### Results for crystals that contain boron: effective electron mass and density

For 6 crystals that contain boron, the effective electron mass and density were calculated with rMS-RPBEl in VASP 6.6.1. The values are collected in the following table.

| crystal | structure | electron mass (mₑ) | density (g/cm³) |
|---|---|---|---|
| AgBS2 | I-42d | 0.38 | 4.7 |
| LiAgB2S4 | I-4 | 0.44 | 3.5 |
| In2BP3 | Imm2 | 0.35 | 4.5 |
| Ga2BP3 | Imm2 | 0.34 | 3.9 |
| GaBN2 | P3m1 | 0.34 | 5.2 |
| InBN2 | P3m1 | 0.16 | 6.0 |

- With 6.0 g/cm³, the density of InBN2 is the highest in the table. That of LiAgB2S4, 3.5 g/cm³, is the lowest.
- The density and the effective electron mass tend to move in opposite directions: where the density is higher, the effective electron mass is mostly smaller.
- One counterexample is AgBS2, whose density of 4.7 g/cm³ is higher than that of Ga2BP3 (3.9 g/cm³). Its effective electron mass of 0.38 mₑ is nevertheless larger than the 0.34 mₑ found for Ga2BP3.